# Computed substitution energy, distance to the site's neighbours and change in volume per atom across point defects in crystals that contain germanium

We report the substitution energy, distance to the site's neighbours and change in volume per atom of 8 point defects in crystals that contain germanium. The values were obtained from MACE-MPA-0 calculations in MACE.

\begin{tabular}{lrrrrr}
\hline
crystal & crystal structure & defect & substitution energy (eV) & mean distance to neighbours (Å) & change in volume (\%) \\
\hline
TaGe2 & P6\_222 & Al-doped, cell of 27 atoms & -0.3 & 2.781 & -0.18 \\
Si3Ge5 & P-43m & As-doped, cell of 32 atoms & 0.0 & 2.511 & 0.21 \\
Ge & Ia-3 & As-doped, cell of 32 atoms & -0.2 & 2.552 & 0.07 \\
Si5Ge3 & Pm & As-doped, cell of 32 atoms & 0.1 & 2.476 & 0.09 \\
Si3Ge5Sn2 & R3m & Sb-doped, cell of 30 atoms & 0.2 & 2.717 & 0.35 \\
SiGeO4 & P2\_12\_12 & Al-doped, cell of 24 atoms & -2.6 & 1.903 & -0.53 \\
Si5Ge7Sn2 & Imm2 & Al-doped, cell of 28 atoms & 0.1 & 2.513 & 0.99 \\
Ta6SiGe & Pm-3 & Al-doped, cell of 32 atoms & 0.5 & 2.866 & 0.77 \\
\hline
\end{tabular}

The highest substitution energy in the table belongs to Al-doped Ta6SiGe, at 0.5 eV, and the lowest substitution energy to Al-doped SiGeO4, at −2.6 eV. A higher substitution energy generally goes with a larger change in volume per atom, although not in every case. The tendency does not hold for Sb-doped Si3Ge5Sn2 and Al-doped Si5Ge7Sn2. Although Sb-doped Si3Ge5Sn2 has a higher substitution energy, 0.2 eV compared with 0.1 eV, its change in volume per atom of 0.35 % is smaller than the 0.99 % of Al-doped Si5Ge7Sn2. The defects considered are neutral. Defect energies are given for atoms exchanged with the pure elements.